We calculated the volume per atom, formation energy and density of 14 crystals that contain bismuth with LDA. The runs were done in CP2K 2026.2. The table shows the results. The column for mean atomic mass follows directly from each formula.

```
crystal             volume per atom (Å³)  formation energy (eV/atom)  density (g/cm³)  mean atomic mass (u)
CuBiTe2 (R3m)                      31.20                       0.081              7.0                   132
Al2In2BiAs3 (Amm2)                 26.83                      -0.214              5.5                    90
Bi2PCl (P3m1)                      26.55                      -0.179              7.6                   121
Bi5SbTe9 (Cm)                      32.89                      -0.189              7.8                   154
BiSb3Te6 (Pm)                      32.40                      -0.127              6.9                   134
YBi (rock salt)                    29.24                      -1.058              8.5                   149
Tl3BiSe3 (R3m)                     28.61                      -0.268              8.8                   151
CuBiS2 (R-3m)                      18.79                      -0.255              7.4                    84
ScFeBi2O6 (R3)                     12.65                      -1.958              8.1                    61
Sn2BiSb3Te8 (Pm)                   31.50                      -0.169              6.9                   131
LaBi3 (Cu3Au type)                 29.83                      -0.590             10.7                   191
Ge2Bi2Te3Se2 (Cm)                  29.00                      -0.112              7.0                   123
GaIn3Bi2Sb2 (Cm)                   33.54                      -0.045              6.7                   134
Bi4Te3 (R-3m)                      33.31                      -0.152              8.7                   174
```

The mean atomic mass and the volume per atom tend to rise together. A higher mean atomic mass mostly goes with a larger volume per atom. Compare LaBi3 and GaIn3Bi2Sb2. LaBi3 has a higher mean atomic mass, 191 u against 134 u. Yet its volume per atom is smaller, 29.83 Å³ against 33.54 Å³. The volume per atom is largest for GaIn3Bi2Sb2 (33.54 Å³) and smallest for ScFeBi2O6 (12.65 Å³). Mean volume per atom of the 4 crystals that contain antimony: 32.58 Å³. Mean volume per atom of the others: 26.60 Å³.